Using PET-OMAD-S in UPET 0.3.1, I worked out the mean nearest-neighbour distance and in-plane Young's modulus for 11 single layers, and these calculated values make up the table below.

| crystal | mean nearest-neighbour distance (Å) | in-plane Young's modulus (N/m) |
|---|---|---|
| Al3P2N | 1.960 | 66.0 |
| Ga6TeSe2S3 | 2.417 | 67.2 |
| TaNbW2S8 | 2.417 | 97.6 |
| Ga4Te2SeS | 2.459 | 59.7 |
| Ga3InTe2SeS | 2.497 | 52.9 |
| NbSeS | 2.502 | 61.8 |
| Ga3In3TeSe2S3 | 2.511 | 55.9 |
| Sc2Ge2S5 | 2.573 | 130.2 |
| In4Te3Se2S | 2.668 | 36.9 |
| PtTe2 | 2.681 | 44.9 |
| CdBr2 | 2.772 | 23.7 |

In most cases a higher in-plane Young's modulus goes with a smaller mean nearest-neighbour distance. One exception concerns Sc2Ge2S5 and Ga4Te2SeS. The in-plane Young's modulus is higher for Sc2Ge2S5 (130.2 N/m) than for Ga4Te2SeS (59.7 N/m), while the mean nearest-neighbour distance of Sc2Ge2S5, at 2.573 Å, is larger than that of Ga4Te2SeS, at 2.459 Å.